## Crystals of three elements, calculated Poisson's ratio and transverse speed of sound

We calculated the Poisson's ratio and transverse speed of sound of 9 crystals of three elements with Stillinger-Weber, using LAMMPS 22 Jul 2025. The results are collected in the table.

| crystal | Poisson's ratio | transverse speed of sound (km/s) |
|---|---|---|
| Hg5SeS4 (Cm) | 0.341 | 1.714 |
| Zn2Hg3Te5 (Imm2) | 0.340 | 1.526 |
| Zn6HgTe7 (R3m) | 0.331 | 1.770 |
| Zn6Te5Se (C2) | 0.325 | 2.054 |
| Zn4Te3Se (Pm) | 0.323 | 2.158 |
| CdHg4S5 (Imm2) | 0.321 | 1.954 |
| ZnCd2Te3 (Pm) | 0.308 | 1.871 |
| Zn4TeSe3 (Amm2) | 0.306 | 2.502 |
| ZnCd3Se4 (P2_1) | 0.268 | 2.353 |

At the top of the range for Poisson's ratio was Hg5SeS4 with 0.341. At the bottom was ZnCd3Se4 with 0.268. As a tendency, a higher transverse speed of sound went with a lower Poisson's ratio in this table. Comparing Zn6Te5Se with ZnCd2Te3 gave an exception. Zn6Te5Se had a higher transverse speed of sound, 2.054 km/s against 1.871 km/s, and still a Poisson's ratio that was higher, 0.325 against 0.308. Averaged over the 3 crystals that contain cadmium, the Poisson's ratio was 0.299. For the remaining crystals the mean was 0.328.